The unnamed code was used with LDA to calculate volume per atom and density. The calculations cover 11 crystals of two elements. The table below gives the results. Unlike the other values, the mean atomic mass requires no calculation. The formula determines it.

| crystal | structure | volume per atom (Å³) | density (g/cm³) | mean atomic mass (u) |
|---|---|---|---|---|
| VIr | P4/mmm | 13.2 | 15.3 | 121.58 |
| Cu2As | P4/nmm | 13.2 | 8.4 | 67.34 |
| ZrN | rock salt | 11.6 | 7.5 | 52.62 |
| GaSb | I-4m2 | 22.3 | 7.1 | 95.74 |
| SnTe | rock salt | 30.3 | 6.8 | 123.16 |
| Ga2O3 | R-3c | 9.4 | 6.6 | 37.49 |
| CdTe | I-4m2 | 32.9 | 6.1 | 120.00 |
| MnO | R-3m | 9.9 | 6.0 | 35.47 |
| AlN | rock salt | 8.1 | 4.2 | 20.49 |
| LiF | rock salt | 7.5 | 2.9 | 12.97 |
| KCl | rock salt | 28.1 | 2.2 | 37.27 |

The largest volume per atom in the table is that of CdTe, 32.9 Å³. The smallest is that of LiF, 7.5 Å³. As a rule, the mean atomic mass is higher in crystals whose volume per atom is larger. The tendency does not hold for every pair. For KCl, the volume per atom is larger than for VIr (28.1 Å³ and 13.2 Å³), but the mean atomic mass is lower (37.27 u and 121.58 u).